## Table of change in volume per atom, maximum gap near the Fermi level and distance to the site's neighbours for point defects in crystals that contain magnesium

The table below lists the change in volume per atom, maximum gap near the Fermi level and distance to the site's neighbours of 15 point defects in crystals that contain magnesium, which we calculate with PBEsol in VASP 6.6.1.

| crystal | crystal structure | defect | change in volume (%) | max. gap near the Fermi level (eV) | mean distance to neighbours (Å) |
|---|---|---|---|---|---|
| Mg2SiGeO6 | R3 | Ga-doped, cell of 40 atoms | 1.9 | 3.549 | 2.202 |
| Mg4ZnO5 | C2/m | Al-doped, cell of 30 atoms | 1.4 | 3.130 | 1.976 |
| MgO | rock salt | Cu-doped, cell of 54 atoms | 0.0 | 3.000 | 2.130 |
| MgSiO3 | C2/c | 4.17% N | 0.7 | 2.798 | 1.689 |
| MgTe | wurtzite | In-doped, cell of 36 atoms | 1.2 | 1.472 | 2.954 |
| Y2MgS4 | spinel | Ti-doped, cell of 28 atoms | -2.8 | 1.235 | 2.513 |
| Mg3Zn4O7 | Cm | 14.3% N | 0.7 | 1.133 | 1.995 |
| Mg7ZnO8 | Cmmm | 7.14% Au | 3.4 | 1.020 | 2.283 |
| MgCd3Se2S2 | Cmm2 | In-doped, cell of 32 atoms | 1.7 | 0.932 | 2.589 |
| MgZnTe2 | P3m1 | 25% In, −0.8% biaxial strain in the (0001) plane | 2.5 | 0.790 | 2.905 |
| MgZnSe2 | I-42d | Sb-doped, cell of 32 atoms | 2.3 | 0.704 | 2.817 |
| MgSc2S4 | spinel | Pb-doped, cell of 28 atoms | 2.2 | 0.642 | 2.754 |
| Mg3Te2Se | C2/m | 25% Cl | 1.4 | 0.549 | 2.963 |
| SrMg2Bi2 | P-3m1 | 8.33% Sn | -0.4 | 0.505 | 2.866 |
| MgHgTe2 | R3m | Ag-doped, cell of 28 atoms | -0.9 | 0.216 | 2.731 |

At the top of the range for maximum gap near the Fermi level stands Ga-doped Mg2SiGeO6 with 3.549 eV. At the bottom stands Ag-doped MgHgTe2 with 0.216 eV. In most cases, a larger maximum gap near the Fermi level goes together with a smaller distance to the site's neighbours. Compare In-doped MgTe with Ag-doped MgHgTe2: In-doped MgTe has the larger maximum gap near the Fermi level, 1.472 eV against 0.216 eV, while its distance to the site's neighbours of 2.954 Å is larger than the 2.731 Å of Ag-doped MgHgTe2. A mean maximum gap near the Fermi level of 2.438 eV holds for the 6 crystals that contain oxygen, against 0.783 eV for the remaining ones.